Table of crystals that contain yttrium: band gaps

Below, the band gaps of 12 crystals that contain yttrium are shown. These values were obtained from LDA calculations in CP2K. Relaxation of the structures was done beforehand, with PBEsol. The mean atomic mass was not calculated here. It is given by the chemical formula alone. Measured band gaps are usually larger than those calculated with LDA.

<table>
<tr><th>crystal</th><th>structure</th><th>band gap (eV)</th><th>mean atomic mass (u)</th></tr>
<tr><td>YAs</td><td>rock salt</td><td>0.000</td><td>82</td></tr>
<tr><td>Y4AlGa3N8</td><td>P3m1</td><td>1.219</td><td>44</td></tr>
<tr><td>YGaN2</td><td>I4_1/amd</td><td>1.552</td><td>47</td></tr>
<tr><td>LaYScTl9</td><td>P3m1</td><td>0.000</td><td>176</td></tr>
<tr><td>YSc3AlN5</td><td>Cm</td><td>0.237</td><td>32</td></tr>
<tr><td>YScO3</td><td>Pnma</td><td>4.410</td><td>36</td></tr>
<tr><td>YSc3B2N6</td><td>Cm</td><td>1.990</td><td>27</td></tr>
<tr><td>YAlO3</td><td>R-3c</td><td>5.027</td><td>33</td></tr>
<tr><td>YInN2</td><td>P4/mmm</td><td>0.000</td><td>58</td></tr>
<tr><td>YSc2In3N6</td><td>I4mm</td><td>0.447</td><td>51</td></tr>
<tr><td>Y2BiO2</td><td>I4/mmm</td><td>0.000</td><td>84</td></tr>
<tr><td>Y3SnC</td><td>Pm-3m</td><td>0.000</td><td>79</td></tr>
</table>

- Crystals with a larger band gap mostly have a lower mean atomic mass. This is a tendency, not a strict rule.
- YGaN2 is an exception. Its band gap is larger than that of YSc3AlN5 (1.552 eV against 0.237 eV). Yet its mean atomic mass, 47 u, is higher than that of YSc3AlN5, 32 u.
- The tendency is likewise broken by YAlO3 and YSc3B2N6. For YAlO3, a band gap of 5.027 eV is obtained. For YSc3B2N6, 1.990 eV is obtained. So YAlO3 has the larger band gap. Its mean atomic mass of 33 u is still higher than that of YSc3B2N6 (27 u).
- If only the 3 crystals that contain oxygen are taken, the mean band gap is 3.146 eV. For the others, the mean is 0.605 eV.